Ionisation energy and band gap for films with (11-20) faces

Using HSE06 as implemented in VASP, the ionisation energy and band gap were calculated for 13 films with (11-20) faces. The results are shown below. Before these calculations, the structures were relaxed with a different method, LDA.

| crystal | crystal structure | film | ionisation energy (eV) | band gap (eV) |
|---|---|---|---|---|
| AlInAsP(11-20) | R3m | 4.0 Å | 6.0 | 2.6 |
| CaBe2As2(11-20) | P-3m1 | 11.4 Å | 4.3 | 1.7 |
| Al3BAs4(11-20) | R3m | 3.8 Å | 5.9 | 2.2 |
| In3AsP2(11-20) | P3m1 | 6.3 Å | 5.5 | 1.1 |
| Si(11-20) | P6_3/mmc | 9.5 Å, H-capped | 5.2 | 2.0 |
| Ga4BiSbP2(11-20) | – | 8 Å, Bi at the surface | 4.9 | 1.4 |
| Mg4Se3S(11-20) | R3m | 8.2 Å | 7.0 | 4.0 |
| CdHgSeS(11-20) | P3m1 | 8.4 Å | 6.2 | 2.2 |
| Zn2AsBr(11-20) | R3m | 4.1 Å | 6.2 | 3.3 |
| NaLuS2(11-20) | R-3m | 7.6 Å | 5.7 | 3.6 |
| ZnS(11-20) | R3m | 3.7 Å | 6.9 | 4.3 |
| InSb(11-20) | wurtzite | 11.4 Å | 5.1 | 1.5 |
| Sc2InN3(11-20) | P3m1 | 6.9 Å | 4.7 | 2.3 |

If we order the crystals by band gap, the ionisation energy mostly increases along the list as well. A case that runs against it is Sc2InN3(11-20), whose band gap of 2.3 eV exceeds the 1.1 eV of In3AsP2(11-20), while its ionisation energy of 4.7 eV is lower than the value for In3AsP2(11-20), 5.5 eV. If we separate the 4 crystals that contain sulfur from the rest, the mean ionisation energy is 6.5 eV for the first group and 5.3 eV for the second.